**Band gap, volume per atom and density in crystals that contain phosphorus, calculated values**

Each row gives one of 8 crystals that contain phosphorus, with the band gap, volume per atom and density calculated with PBE in SIESTA. Measured band gaps are usually larger than those calculated with PBE.

| crystal | band gap (eV) | volume per atom (Å³) | density (g/cm³) |
|---|---|---|---|
| In3SbAsP (P3m1) | 0.000 | 31.18 | 5.077 |
| In4SbP3 (Amm2) | 0.000 | 29.14 | 4.801 |
| Al4In4SbAs3P4 (Cm) | 0.479 | 26.14 | 4.120 |
| AlGa3SbP3 (R3m) | 0.000 | 23.43 | 3.994 |
| Al2Ga2As3P (R3m) | 0.959 | 23.38 | 3.987 |
| AlGa2InP4 (Pm) | 1.259 | 22.56 | 3.728 |
| Nb4AsP3 (Pmm2) | 0.000 | 16.53 | 6.775 |
| TiPN3 (Amm2) | 0.489 | 13.10 | 3.065 |

The density mostly falls as the band gap rises across the table. Al4In4SbAs3P4 runs against this: its band gap is larger than that of AlGa3SbP3 (0.479 eV against 0.000 eV), yet its density is higher (4.120 g/cm³ against 3.994 g/cm³). Averaged over the 4 crystals that contain antimony, the band gap is 0.120 eV, against 0.677 eV for the rest.